**Calculated elastic constant C13 and longitudinal speed of sound of crystals that contain zinc**

Each of the 11 crystals that contain zinc below is given with its elastic constant C13 and longitudinal speed of sound. These were calculated with SevenNet-l3i5 in SevenNet 0.13.0.

| crystal | C13 (GPa) | longitudinal speed of sound (km/s) |
|---|---|---|
| ScZn2InO5 (P6_3/mmc) | 84 | 6.2 |
| Mg4Zn3O7 (R-3m) | 91 | 7.3 |
| ZnCoTe2 (P-3m1) | 49 | 3.5 |
| MgZnO2 (P3m1) | 88 | 6.6 |
| Na2MnZnO4 (P-6m2) | 40 | 5.0 |
| ZnCdO2 (R3m) | 87 | 4.9 |
| ZnSiO3 (R3c) | 116 | 8.6 |
| Zn2Hg2SeS3 (P3m1) | 37 | 3.5 |
| ZnIn2SiO6 (R-3) | 58 | 6.0 |
| Sc2ZnO4 (R3m) | 88 | 7.4 |
| ZnCdSn2O4 (P4/mmm) | 106 | 4.9 |

The longitudinal speed of sound and the elastic constant C13 tend to go together. A higher longitudinal speed of sound usually comes with a higher elastic constant C13. ScZn2InO5 and ZnCdSn2O4 go against this. The longitudinal speed of sound of ScZn2InO5 is higher, 6.2 km/s against 4.9 km/s. Yet its elastic constant C13 is lower, 84 GPa against 106 GPa. ZnIn2SiO6 and ZnCdO2 break the tendency too. ZnIn2SiO6 has the higher longitudinal speed of sound, 6.0 km/s against 4.9 km/s. Yet its elastic constant C13 is lower: 58 GPa against 87 GPa. The elastic constant C13 is highest for ZnSiO3 (116 GPa) and lowest for Zn2Hg2SeS3 (37 GPa).